Point defects in crystals that contain indium: maximum shift of a host atom, density of states near the Fermi level, maximum atomic spin moment and defect formation energy

Listed below are maximum shift of a host atom, density of states near the Fermi level, maximum atomic spin moment and defect formation energy of 6 point defects in crystals that contain indium. All values were calculated with PBEsol using the unnamed code.

```
crystal	crystal structure	defect	max. shift of a host atom (Å)	DOS within 0.4 eV of the Fermi level (states/eV per atom)	max. spin moment of an atom (μB)	defect formation energy (eV)
MnInO3	P6_3/mmc	Mn vacancy, cell of 29 atoms	0.407	0.12	2.914	2.849
Cr4InAgSe8	F-43m	Ag-on-Se antisite (next to 3 Cr and 1 In), cell of 28 atoms	0.174	0.19	2.789	2.608
InFe3O6	R3	Fe vacancy (site 1 of 3), cell of 39 atoms	0.296	0.67	3.447	1.278
In2Ni9Sb	P4/mmm	In vacancy, cell of 47 atoms	0.127	1.10	0.399	3.058
InN	rock salt	Co interstitial, cell of 33 atoms	0.339	0.22	0.793	3.813
In2CuO4	spinel	In vacancy, cell of 27 atoms	0.231	0.57	0.760	6.063
```

Of all entries, the Fe vacancy in InFe3O6 has the largest maximum atomic spin moment (3.447 μB) and the In vacancy in In2Ni9Sb the smallest (0.399 μB). A larger maximum atomic spin moment tends to go with a lower defect formation energy, with some exceptions. The Mn vacancy in MnInO3 and the Ag-on-Se antisite in Cr4InAgSe8 go against this tendency. The maximum atomic spin moment of the Mn vacancy in MnInO3 is 2.914 μB and that of the Ag-on-Se antisite in Cr4InAgSe8 is 2.789 μB, but the defect formation energy of the Mn vacancy in MnInO3, 2.849 eV, is higher than that of the Ag-on-Se antisite in Cr4InAgSe8, 2.608 eV. Energies are given for neutral defects, with the pure elements as the source and sink of atoms.